Formation energy and elastic constant C44 of crystals that contain potassium, computed values

Listed here are 16 crystals that contain potassium together with their formation energy and elastic constant C44, which were computed with PET-MAD-S 1.6 using UPET 0.3.1.

```
crystal	structure	formation energy (eV/atom)	C44 (GPa)
K2Sn2CS	P3m1	0.03	9
KInSn	half-Heusler	-0.18	11
KNaGa3	I4/mmm	-0.20	14
K2Be2SbAs	P-6m2	-0.43	18
K2Pb2SbP	P3m1	-0.43	18
K2Sn2SbP	P3m1	-0.43	19
KSnP	P6_3mc	-0.47	19
K4PCl	P-6m2	-0.92	9
K2SnI6	Fm-3m	-1.13	8
KTiPBr2	P-6m2	-1.29	24
KHfPBr2	P-6m2	-1.43	20
KSr2AsI2	P-6m2	-1.69	13
K2IBr	P4/mmm	-1.91	11
K2MgCl2F2	I4/mmm	-2.70	8
KBaF3	cubic perovskite	-3.23	1
KYF4	R-3m	-4.03	29
```

Among the entries, K2Sn2CS has the highest formation energy at 0.03 eV/atom, while KYF4 has the lowest, at -4.03 eV/atom. The formation energy and the elastic constant C44 show no clear relation to each other in this table. Among the 3 crystals that contain fluorine, the formation energy averages -3.32 eV/atom, whereas the others give a mean of -0.81 eV/atom.